**Films with (110) faces, calculated band gap, electron affinity and ionisation energy**

For 7 films with (110) faces, band gap, electron affinity and ionisation energy were calculated with revPBE+D3(BJ) using CP2K. The results are tabulated below. The crystal structures were relaxed beforehand with PBE.

```
crystal             crystal structure                    film  band gap (eV)  electron affinity (eV)  ionisation energy (eV)
Sr3Ca6BiAs2P3(110)                  –  9 Å, As at the surface            0.2                   3.104                   3.337
Sr3Ca6BiSb2P3(110)                  –  9 Å, Sb at the surface            0.4                   3.114                   3.502
SrCa2BiP(110)                       –  9 Å, Bi at the surface            0.3                   3.278                   3.544
Na2Te(110)               antifluorite                  12.9 Å            2.1                   2.434                   4.516
InAs(110)                 zinc blende                   6.5 Å            0.6                   4.273                   4.859
KNaGeF6(110)                    F-43m                   8.8 Å            5.3                   2.943                   8.251
SnSiO4(110)                    C222_1                   5.3 Å            2.5                   5.845                   8.394
```

The band gap is largest for KNaGeF6(110), at 5.3 eV, and smallest for Sr3Ca6BiAs2P3(110), at 0.2 eV. Crystals with a higher ionisation energy mostly have a larger band gap. One exception is SrCa2BiP(110) compared with Sr3Ca6BiSb2P3(110): its ionisation energy is higher (3.544 eV against 3.502 eV), but its band gap is smaller (0.3 eV against 0.4 eV). For KNaGeF6(110) and SnSiO4(110), the ionisation energy is nearly equal (8.251 eV, 8.394 eV), whereas the band gap is clearly not (5.3 eV, 2.5 eV).